Crystals that contain gallium: calculated band gaps

For 9 crystals that contain gallium, we calculated the band gaps with r2SCAN, using VASP, and the results are collected in the table below. The calculations start from structures that had already been relaxed with PBE. The mean atomic mass in the table is not a calculated result, but follows directly from the chemical formula.

| crystal | mean atomic mass (u) | band gap (eV) |
|---|---|---|
| LaGaPd2Sb (P4/nmm) | 109 | 0.0 |
| AlGa2InSb4 (R3m) | 96 | 0.0 |
| Ti2GaCo3 (P6_3/mmc) | 57 | 0.0 |
| GaCu6Sn (P-6m2) | 71 | 0.0 |
| Al4GaSbAs4 (R3m) | 60 | 0.5 |
| Ga3In3As2P4 (Cm) | 69 | 0.7 |
| Ga6AsP5 (P3m1) | 54 | 1.3 |
| LuGaAg2O4 (P1) | 66 | 1.5 |
| GaAlN2 (I-42d) | 31 | 3.2 |

For the 3 crystals that contain antimony, the mean band gap comes to 0.2 eV, against 1.1 eV for all others. The band gap and the mean atomic mass largely run against each other, so a larger band gap mostly comes with a lower mean atomic mass. Compare Ga3In3As2P4 with Ti2GaCo3. The band gap is larger for Ga3In3As2P4 (0.7 eV against 0.0 eV), but the mean atomic mass of Ga3In3As2P4 is higher (69 u against 57 u). These results do not indicate whether each crystal can be made in practice, and some of the structures exist only on paper.